The table below lists the density, minimum optical phonon frequency and maximum zone-centre phonon frequency without LO shift of 10 crystals that contain tantalum, all calculated with PBE in CP2K.

```
crystal                    density (g/cm³)  min. optical phonon at Γ (cm⁻¹)  max. phonon at Γ, no LO shift (cm⁻¹)
TaW2Mo (Pmmm)                        16.35                            138.5                                   248
TiTaAlW (F-43m)                      11.11                            131.0                                   312
BaTaO3 (cubic perovskite)             8.73                            127.8                                   508
K2TaSbO6 (Fm-3m)                      6.02                            124.3                                   812
TaSi2BiO8 (I-4m2)                     6.71                            103.4                                  1014
TaAlO4 (P-4m2)                        7.54                             64.4                                   747
Ta2O5 (Cmmm)                          7.58                            -39.0                                   830
TaWSi2 (P4/mmm)                      10.69                            -83.3                                   390
ZrTa (P-3m1)                         10.96                            -85.2                                   180
Ba2ScTaO6 (Pmm2)                      6.86                           -110.0                                   720
```

As a rule, though not a strict one, the density decreases as the maximum zone-centre phonon frequency without LO shift increases. One departure concerns Ta2O5 and Ba2ScTaO6. With 830 cm⁻¹, Ta2O5 has a higher maximum zone-centre phonon frequency without LO shift than Ba2ScTaO6 with 720 cm⁻¹, but its density is higher: 7.58 g/cm³ compared with 6.86 g/cm³.

The 6 crystals that contain oxygen have a mean density of 7.24 g/cm³, compared with 12.28 g/cm³ for the rest. Of all the entries, TaW2Mo reaches the highest density (16.35 g/cm³), while K2TaSbO6 has the lowest density (6.02 g/cm³). We list imaginary phonon frequencies as negative numbers in the table. Any negative entry therefore shows that the structure is unstable in this form.